Given below are mean nearest-neighbour distance and minimum direct gap of 9 crystals that contain oxygen, as calculated with vdW-DF-cx using SIESTA. The mean atomic mass is not a calculated result. It follows from the formula.

| crystal | mean nearest-neighbour distance (Å) | mean atomic mass (u) | minimum direct gap (eV) |
|---|---|---|---|
| BaCaHf2O6 (P4mm) | 2.168 | 63 | 3.773 |
| Ba3ZrHf2O9 (Cmmm) | 2.260 | 67 | 3.547 |
| TiO2 (C2/m) | 1.858 | 27 | 2.954 |
| ZrHfPb2O6 (I4mm) | 2.150 | 78 | 2.558 |
| SrTi2PbO6 (P4/mmm) | 2.118 | 49 | 2.039 |
| MgZnO2 (R3m) | 1.988 | 30 | 1.758 |
| Li3SbO4 (I4/mmm) | 2.049 | 26 | 1.712 |
| In2Ge2O7 (C2/m) | 1.845 | 44 | 1.695 |
| TiSiO4 (Cmmm) | 1.836 | 23 | 1.057 |

Of all entries, BaCaHf2O6 has the largest minimum direct gap (3.773 eV) and TiSiO4 the smallest (1.057 eV). A tendency is seen: as the mean nearest-neighbour distance rises, the minimum direct gap mostly rises with it. Compare SrTi2PbO6 (mean nearest-neighbour distance 2.118 Å, minimum direct gap 2.039 eV) with TiO2 (mean nearest-neighbour distance 1.858 Å, minimum direct gap 2.954 eV). SrTi2PbO6 has the larger mean nearest-neighbour distance, yet the smaller minimum direct gap. Averaged over the 3 crystals that contain hafnium, the minimum direct gap is 3.293 eV. Over the remaining crystals it is 1.869 eV.